For 15 films with (110) faces, the ionisation energy, band gap and electron affinity were calculated with WC. The calculations were run in Quantum ESPRESSO 7.5, and the results are collected in the table below. The crystal structures had been relaxed with PBE before these calculations.

<table>
<tr><th>crystal</th><th>crystal structure</th><th>film</th><th>ionisation energy (eV)</th><th>band gap (eV)</th><th>electron affinity (eV)</th></tr>
<tr><td>Y2Si2O7(110)</td><td>–</td><td>11 Å, O at the surface</td><td>6.3</td><td>4.223</td><td>2.098</td></tr>
<tr><td>Y2Si2SO6(110)</td><td>–</td><td>11 Å, S at the surface</td><td>6.6</td><td>4.119</td><td>2.503</td></tr>
<tr><td>Y2Si2SeO6(110)</td><td>–</td><td>11 Å, Se at the surface</td><td>6.5</td><td>3.837</td><td>2.625</td></tr>
<tr><td>LiSi2N3(110)</td><td>–</td><td>9 Å, Li at the surface</td><td>5.5</td><td>3.596</td><td>1.945</td></tr>
<tr><td>NaLiSi4N6(110)</td><td>–</td><td>9 Å, Na at the surface</td><td>4.3</td><td>3.108</td><td>1.174</td></tr>
<tr><td>TiO2(110)</td><td>I4_1/amd</td><td>5.4 Å</td><td>7.3</td><td>2.828</td><td>4.440</td></tr>
<tr><td>LiGaS2(110)</td><td>I-42d</td><td>10.0 Å</td><td>6.3</td><td>2.644</td><td>3.655</td></tr>
<tr><td>LiCuSi4N6(110)</td><td>–</td><td>9 Å, Cu at the surface</td><td>5.3</td><td>2.570</td><td>2.764</td></tr>
<tr><td>LiAgSi4N6(110)</td><td>–</td><td>9 Å, Ag at the surface</td><td>4.7</td><td>1.885</td><td>2.841</td></tr>
<tr><td>GaN(110)</td><td>zinc blende</td><td>11.3 Å</td><td>5.8</td><td>1.363</td><td>4.422</td></tr>
<tr><td>InN(110)</td><td>zinc blende</td><td>3.6 Å</td><td>5.5</td><td>1.138</td><td>4.374</td></tr>
<tr><td>SiGe(110)</td><td>zinc blende</td><td>9.9 Å, H-capped</td><td>4.5</td><td>1.034</td><td>3.494</td></tr>
<tr><td>AlP(110)</td><td>zinc blende</td><td>9.7 Å</td><td>5.7</td><td>0.956</td><td>4.743</td></tr>
<tr><td>InP(110)</td><td>zinc blende</td><td>12.6 Å</td><td>5.2</td><td>0.916</td><td>4.255</td></tr>
<tr><td>BP(110)</td><td>zinc blende</td><td>11.3 Å</td><td>5.5</td><td>0.172</td><td>5.365</td></tr>
</table>

Crystals with a larger band gap tend to have a smaller electron affinity. The tendency does not hold for TiO2(110) and SiGe(110). Of the two, TiO2(110) has the larger band gap, at 2.828 eV compared with 1.034 eV. Its electron affinity, however, is larger: 4.440 eV compared with 3.494 eV. Y2Si2SO6(110) and NaLiSi4N6(110) likewise do not follow the tendency. With 4.119 eV, Y2Si2SO6(110) has a larger band gap than NaLiSi4N6(110), which reaches 3.108 eV. The electron affinity of Y2Si2SO6(110) is nonetheless larger, at 2.503 eV against 1.174 eV. A mean band gap of 4.060 eV is found for the 3 crystals that contain yttrium. The rest of the table gives a mean of 1.851 eV.